Table of change in volume per atom and distance to the site's neighbours for point defects in crystals that contain germanium

The table below lists the change in volume per atom and distance to the site's neighbours of 13 point defects in crystals that contain germanium, as calculated with r2SCAN in GPAW.

```
crystal      crystal structure                      defect  change in volume (%)  mean distance to neighbours (Å)
Ta2W2Si5Ge3                 Pm                      20% Al                   1.5                            2.718
SiGe3                    P-6m2                    4.17% In                   1.4                            2.553
Si5Ge3Sn3C5                 Pm                       20% B                   1.3                            1.920
Si7Ge                       R3  Sb-doped, cell of 32 atoms                   1.2                            2.604
Si4Ge3Sn2C3               P3m1                     16.7% N                   0.7                            1.823
Ge                    P6_3/mmc                    12.5% Ga                   0.6                            2.479
Si4GeSn3                 P-43m                    16.7% Sb                   0.6                            2.634
WMoSi3Ge                    Cm                      25% Ga                   0.0                            2.660
Si5Ge2C                    I-4  As-doped, cell of 32 atoms                   0.0                            2.395
SiGe                  wurtzite                    5.56% As                   0.0                            2.441
Si4Ge7Sn                  P3m1                       25% P                  -0.1                            2.492
SiGe5Sn2                  P3m1                    12.5% In                  -0.2                            2.566
HfGeSn2O8                 Immm  Al-doped, cell of 24 atoms                  -2.6                            1.962
```

The change in volume per atom ranges from -2.6 % for Al-doped HfGeSn2O8 to 1.5 % for Ta2W2Si5Ge3 with 20% Al. In this table, the distance to the site's neighbours and the change in volume per atom show no clear relation.